Crystals of space group C2: calculated mean nearest-neighbour distance and density

The table lists the mean nearest-neighbour distance and density of 15 crystals of space group C2, calculated with MACE-MPA-0 in MACE 0.3.16.

| crystal | mean nearest-neighbour distance (Å) | density (g/cm³) |
|---|---|---|
| YSc2Al2GaN6 | 2.10 | 4.928 |
| TiVSi3Ge | 2.53 | 5.137 |
| WC3O8 | 1.44 | 4.960 |
| CoNi3B2 | 2.12 | 8.095 |
| Li4SiCO6 | 1.62 | 2.133 |
| HfTiSi3Ge | 2.62 | 6.793 |
| MgGeSn2N4 | 2.03 | 5.332 |
| Li4NbSbO6 | 2.08 | 4.327 |
| LiScAs2O7 | 1.78 | 3.647 |
| SiGe2PbO8 | 1.74 | 4.198 |
| MgSi2SnO7 | 1.72 | 4.038 |
| ScGaSi2O7 | 1.71 | 3.809 |
| Ta3Si4Ge2 | 2.61 | 9.870 |
| Ba3CaPd2O6 | 2.23 | 6.160 |
| Lu2Y2S3O3 | 2.28 | 5.543 |

The data show a tendency for the mean nearest-neighbour distance to be larger in crystals whose density is higher. WC3O8 and LiScAs2O7 depart from this tendency. WC3O8 has the higher density (4.960 g/cm³ against 3.647 g/cm³), yet its mean nearest-neighbour distance (1.44 Å) is smaller than that of LiScAs2O7 (1.78 Å). Whether each of these crystals can actually be made is not shown by such calculations. Some are known only on paper.